**Results for point defects in crystals that contain aluminium: maximum gap near the Fermi level and maximum atomic spin moment**

Calculations with revTPSS, carried out in VASP 6.6.1, gave the maximum gap near the Fermi level and maximum atomic spin moment of 10 point defects in crystals that contain aluminium shown in the table. All crystal structures had been relaxed with PBE before these calculations.

```
crystal	crystal structure	defect	max. gap near the Fermi level (eV)	max. spin moment of an atom (μB)
AlGaIn2N4	P3m1	Ga vacancy, cell of 31 atoms	0.336	0.49
Al2InN3	Cm	In vacancy (site 1 of 2), cell of 35 atoms	0.721	0.46
Al2SbAs	R3m	Sb vacancy, cell of 27 atoms	0.833	0.05
Al2GaN3	P6_3mc	Al vacancy (site 2 of 2), cell of 47 atoms	1.029	0.47
TaNbAl2N4O2	P1	25% C	1.065	0.33
AlFeBi2O6	R3	Sn-doped, cell of 30 atoms	1.129	3.94
Al2GaInN4	Cm	25% Mg	1.351	0.27
VAl3O6	R3	Cd-doped, cell of 40 atoms	1.537	1.55
AlGaO3	R-3	Pb-doped, cell of 40 atoms	1.676	0.25
Al3InN4	P-43m	Cd-doped, cell of 32 atoms	1.968	0.12
```

No clear relation between the maximum atomic spin moment and the maximum gap near the Fermi level was found in this table.